# Energy above the bulk and layer spacing across sheets that contain copper

The table lists energy above the bulk and layer spacing for 7 sheets that contain copper, calculated with PET-OMat-S+D3(BJ) in UPET.

| crystal | form | energy above the bulk (J/m²) | layer spacing (Å) |
|---|---|---|---|
| InCuTe2 | 2 layers | 0.5 | 5.866 |
| Cu2SO4 | 3 layers | 0.6 | 3.641 |
| InCuP2Se6 | 2 layers | 0.3 | 6.422 |
| CuCl | 3 layers | 0.3 | 5.610 |
| Al2Cu2Bi2S3Cl8 | 2 layers | 0.2 | 11.580 |
| CuTe2Cl | 2 layers | 0.5 | 5.293 |
| GaCuI4 | 3 layers | 0.3 | 6.528 |

Crystals with a higher energy above the bulk mostly have a smaller layer spacing. An exception: InCuTe2 has a higher energy above the bulk than CuCl (0.5 J/m², 0.3 J/m²), while its layer spacing of 5.866 Å is larger than the 5.610 Å of CuCl. The largest layer spacing in the table belongs to Al2Cu2Bi2S3Cl8 (11.580 Å), the smallest to Cu2SO4 (3.641 Å).